This table holds surface energy, work function and mean nearest-neighbour distance of 7 films that contain niobium. Each value is a PBE result from VASP 6.6.1.

| crystal | crystal structure | film | surface energy (J/m²) | work function (eV) | mean nearest-neighbour distance (Å) |
|---|---|---|---|---|---|
| Ti2NbN3(010) | Immm | 6.5 Å | 1.232 | 2.86 | 2.08 |
| NbMoCN(11-20) | P3m1 | 4.4 Å | 2.570 | 4.00 | 2.09 |
| TaNbN(100) | P4/nmm | 6.3 Å | 2.368 | 3.62 | 2.12 |
| NbMnP(010) | Pnma | 3.6 Å | 2.361 | 4.27 | 2.42 |
| NbVP2(010) | Imm2 | 6.6 Å | 2.167 | 4.27 | 2.43 |
| NbMoAs2(010) | P2_1/m | 3.5 Å | 1.161 | 4.71 | 2.54 |
| NbWMo(010) | Fmm2 | 11.4 Å | 2.781 | 4.55 | 2.73 |

As a rule, where the mean nearest-neighbour distance is larger, the work function is larger too. TaNbN(100) and NbMoCN(11-20) go against this. TaNbN(100) has the larger mean nearest-neighbour distance (2.12 Å against 2.09 Å), yet its work function is smaller: 3.62 eV against 4.00 eV. Compare Ti2NbN3(010) (mean nearest-neighbour distance 2.08 Å, work function 2.86 eV) with NbMoCN(11-20) (mean nearest-neighbour distance 2.09 Å, work function 4.00 eV). Close in the first, clearly apart in the second.